Calculated elastic constant C11, mean nearest-neighbour distance, elastic constant C13 and elastic constant C44 for crystals of space group P4/mmm

For 10 crystals of space group P4/mmm, the elastic constant C11, mean nearest-neighbour distance, elastic constant C13 and elastic constant C44 were computed at the MACE-MPA-0 level in MACE and are listed here.

```
crystal     C11 (GPa)  mean nearest-neighbour distance (Å)  C13 (GPa)  C44 (GPa)
Fe5Co3Pt2       299.5                                2.531     179.85        120
Fe6NiCu         273.4                                2.488     172.11        121
NbAl5Co4        294.0                                2.501     139.57        137
CdFeCo2         229.4                                2.529     120.46         96
Ca2TiSiO6       386.0                                1.980     114.78        132
Mn2ZnAl         225.0                                2.614     113.51        118
Sr3Nb2SnO9      288.7                                2.211      77.25         58
Sr2HfMnO6       306.4                                2.127      70.84         85
Mg2CdSnS4       101.3                                2.672      40.91         23
NaAs             80.9                                2.998      15.38         15
```

Of the crystals in the table, Fe5Co3Pt2 had the highest elastic constant C13 (179.85 GPa) and NaAs the lowest elastic constant C13 (15.38 GPa). Crystals with a higher elastic constant C44 mostly had a higher elastic constant C13 as well, though not in every case. NbAl5Co4 and Fe5Co3Pt2 went against the tendency. The elastic constant C44 was higher for NbAl5Co4 (137 GPa) than for Fe5Co3Pt2 (120 GPa), while the elastic constant C13 of NbAl5Co4 (139.57 GPa) was lower than that of Fe5Co3Pt2 (179.85 GPa). With almost equal elastic constants C44 (120 GPa and 118 GPa), Fe5Co3Pt2 and Mn2ZnAl still came out with clearly different elastic constants C13, 179.85 GPa and 113.51 GPa. Taking only the 3 crystals that contain iron gave a mean elastic constant C13 of 157.47 GPa. The other crystals averaged 81.75 GPa.